For 11 crystals of space group R3m, the table gives the effective hole mass, effective electron mass and minimum direct gap as calculated with r2SCAN. The calculations were run in VASP. Before these calculations, the structures had been relaxed with a different method, PBE.

| crystal | hole mass (mₑ) | electron mass (mₑ) | minimum direct gap (eV) |
|---|---|---|---|
| AlGaSbAs | 0.131 | 0.096 | 0.673 |
| MgCd4O5 | 0.342 | 0.104 | 0.322 |
| Zn4Te3Se | 0.237 | 0.125 | 1.069 |
| Cd5SeS4 | 0.401 | 0.134 | 1.105 |
| Al4AsP3 | 0.361 | 0.326 | 2.621 |
| Al4As3P | 0.288 | 0.327 | 2.458 |
| Al8AsP7 | 0.427 | 0.329 | 2.610 |
| AlBSbAs | 0.207 | 0.332 | 1.319 |
| Hf2Si3C5 | 0.493 | 0.781 | 1.036 |
| HfTiPb2O6 | 0.672 | 1.415 | 3.144 |
| ScAlO3 | 0.899 | 1.614 | 4.909 |

The largest effective electron mass in the table belongs to ScAlO3 (1.614 mₑ), and the smallest to AlGaSbAs (0.096 mₑ). In this table, a larger effective hole mass mostly goes along with a larger effective electron mass. One exception is Cd5SeS4 compared with AlBSbAs: its effective hole mass is larger, 0.401 mₑ against 0.207 mₑ, but its effective electron mass of 0.134 mₑ is smaller than the 0.332 mₑ of AlBSbAs. Taken together, the 3 crystals in the table that contain oxygen have a mean effective electron mass of 1.044 mₑ. For the other crystals, the mean is 0.306 mₑ.